**Calculated change in volume per atom and distance to the site's neighbours of manganese-doped crystals**

The table below gives the change in volume per atom and distance to the site's neighbours of 15 manganese-doped crystals, all calculated with MACE-MPA-0 in MACE.

```
crystal	crystal structure	defect	change in volume (%)	mean distance to neighbours (Å)
TlCu2Te2	I4/mmm	Mn-doped, cell of 25 atoms	1.196	2.80
Ru2SiGe	P2_1	Mn-doped, cell of 32 atoms	-0.721	2.73
AlCu	NiAs type	Mn-doped, cell of 36 atoms	0.003	2.68
Al3Cu5	C2/m	Mn-doped, cell of 24 atoms	0.750	2.66
Cu3Pt	Cu3Au type	Mn-doped, cell of 32 atoms	0.525	2.65
W2MoSi6	C222	Mn-doped, cell of 36 atoms	-0.865	2.56
CrWSi4	C2/m	Mn-doped, cell of 36 atoms	-0.235	2.54
Fe3Ni	Fm-3m	Mn-doped, cell of 32 atoms	-0.466	2.48
Fe4Co3Ni	Im-3m	Mn-doped, cell of 32 atoms	-0.343	2.46
FeS2	Pa-3	Mn-doped, cell of 24 atoms	0.601	2.29
LiFeP	P4/nmm	Mn-doped, cell of 24 atoms	0.517	2.23
TiTaC2	P4/mmm	Mn-doped, cell of 32 atoms	-0.752	2.18
LiSiNO	Pca2_1	Mn-doped, cell of 32 atoms	2.374	2.12
Li2ZrTeO6	R3	Mn-doped, cell of 40 atoms	2.366	2.11
Re2C	P6_3/mmc	Mn-doped, cell of 24 atoms	-1.394	2.10
```

No crystal in the table exceeds the change in volume per atom of Mn-doped LiSiNO, which is 2.374 %, and none falls below that of Mn-doped Re2C, which is -1.394 %. Across the table, the distance to the site's neighbours does not follow the change in volume per atom in any evident way. A mean change in volume per atom of 1.752 % is found for the 3 crystals that contain lithium, and one of -0.142 % for the remainder.